We consider 11 films that contain hafnium. Their electron affinity, ionisation energy and band gap were calculated at the HSE06@PBE level with GPAW and are listed in the table. Relaxation of the crystal structures had been carried out earlier, with PBEsol.

<table>
<tr><th>crystal</th><th>crystal structure</th><th>film</th><th>electron affinity (eV)</th><th>ionisation energy (eV)</th><th>band gap (eV)</th></tr>
<tr><td>HfGeO4(001)</td><td>I4_1/a</td><td>10.4 Å</td><td>3.243</td><td>8.878</td><td>5.635</td></tr>
<tr><td>HfO2(001)</td><td>I4_1/amd</td><td>5.2 Å</td><td>1.722</td><td>7.090</td><td>5.367</td></tr>
<tr><td>Li2HfO3(010)</td><td>C2/c</td><td>13.4 Å</td><td>1.857</td><td>6.645</td><td>4.788</td></tr>
<tr><td>ZrHfO4(001)</td><td>P2_1</td><td>15.6 Å</td><td>1.293</td><td>5.739</td><td>4.446</td></tr>
<tr><td>Hf2In2O7(010)</td><td>C2/m</td><td>4.5 Å</td><td>3.678</td><td>7.802</td><td>4.124</td></tr>
<tr><td>Hf3S2O4(101)</td><td>–</td><td>9 Å, S at the surface</td><td>4.107</td><td>7.715</td><td>3.608</td></tr>
<tr><td>HfSnO4(100)</td><td>Cmmm</td><td>6.8 Å</td><td>5.525</td><td>8.950</td><td>3.425</td></tr>
<tr><td>Hf3Se2O4(101)</td><td>–</td><td>9 Å, Se at the surface</td><td>3.895</td><td>6.338</td><td>2.443</td></tr>
<tr><td>HfSnS4(110)</td><td>Imma</td><td>5.1 Å</td><td>4.492</td><td>6.615</td><td>2.123</td></tr>
<tr><td>HfGeTe4(110)</td><td>Cmc2_1</td><td>3.8 Å</td><td>3.528</td><td>5.367</td><td>1.839</td></tr>
<tr><td>Hf3Sn3Te2S10(110)</td><td>–</td><td>8 Å, Te at the surface</td><td>4.988</td><td>6.052</td><td>1.064</td></tr>
</table>

In general, the electron affinity is smaller where the band gap is larger, with some exceptions. Compared with ZrHfO4(001), HfGeO4(001) has a larger band gap (5.635 eV versus 4.446 eV) but an electron affinity that is larger (3.243 eV versus 1.293 eV), contrary to the general tendency. The largest electron affinity in the table belongs to HfSnO4(100) (5.525 eV), and the smallest to ZrHfO4(001) (1.293 eV).